The table lists the band gap, lattice parameter b, mean nearest-neighbour distance and density of 9 crystals of space group P1 that contain sulfur, calculated with PBE+D3(BJ) in the unnamed plane-wave code.

| crystal | band gap (eV) | b (Å) | mean nearest-neighbour distance (Å) | density (g/cm³) |
|---|---|---|---|---|
| Si2Se3S | 1.727 | 5.752 | 2.222 | 3.41 |
| PtSeS | 0.000 | 6.041 | 2.435 | 9.08 |
| Nb3W5Se8S8 | 0.000 | 6.541 | 2.457 | 7.54 |
| Nb5W3Se8S8 | 0.000 | 6.614 | 2.464 | 6.74 |
| Nb3WSe4S4 | 0.000 | 6.646 | 2.470 | 6.35 |
| WTeS | 0.859 | 6.632 | 2.510 | 8.86 |
| Sb4Te3SeS2 | 0.290 | 8.190 | 2.781 | 5.95 |
| Sb8Te6Se5S | 0.164 | 8.264 | 2.851 | 6.23 |
| Bi6Sb2Te10SeS | 0.249 | 8.598 | 2.977 | 7.40 |

Crystals with a larger mean nearest-neighbour distance tend to have a larger lattice parameter b as well. The trend does not hold for WTeS and Nb3WSe4S4, among others: WTeS has the larger mean nearest-neighbour distance of the two (2.510 Å against 2.470 Å) but a smaller lattice parameter b (6.632 Å against 6.646 Å). Of all entries, Bi6Sb2Te10SeS has the largest mean nearest-neighbour distance, at 2.977 Å, and Si2Se3S the smallest mean nearest-neighbour distance, at 2.222 Å.